# Band gap and effective electron mass of crystals that contain oxygen

Below are band gap and effective electron mass for 9 crystals that contain oxygen. They come from calculations with revPBE, carried out in GPAW. Structural relaxation was done beforehand with PBEsol. The mean atomic mass needs no calculation, since it follows from the formula of each crystal.

| crystal | structure | band gap (eV) | electron mass (mₑ) | mean atomic mass (u) |
|---|---|---|---|---|
| Sr2ZrHfO6 | P4/mmm | 3.6 | 0.5 | 54.1 |
| Mg3Hf2O7 | Cmc2_1 | 4.7 | 0.4 | 45.2 |
| TiSnPb2O6 | I4mm | 2.5 | 0.3 | 67.7 |
| LaTaO4 | P-4m2 | 2.1 | 0.9 | 64.0 |
| TiSiO4 | F-43m | 4.0 | 3.7 | 23.3 |
| Ca2ZrHfO6 | P4/mmm | 3.5 | 0.5 | 44.6 |
| SiO2 | P3_221 | 6.0 | 0.7 | 20.0 |
| Cd2GeSnO6 | R3 | 0.8 | 0.2 | 51.2 |
| TiSnPb2O6 | P4mm | 1.7 | 0.8 | 67.7 |

In most pairs of crystals, the one with the higher mean atomic mass has the smaller band gap. TiSnPb2O6 (I4mm) and Cd2GeSnO6 go against this tendency. TiSnPb2O6 (I4mm) has the higher mean atomic mass (67.7 u against 51.2 u), yet its band gap is larger (2.5 eV against 0.8 eV).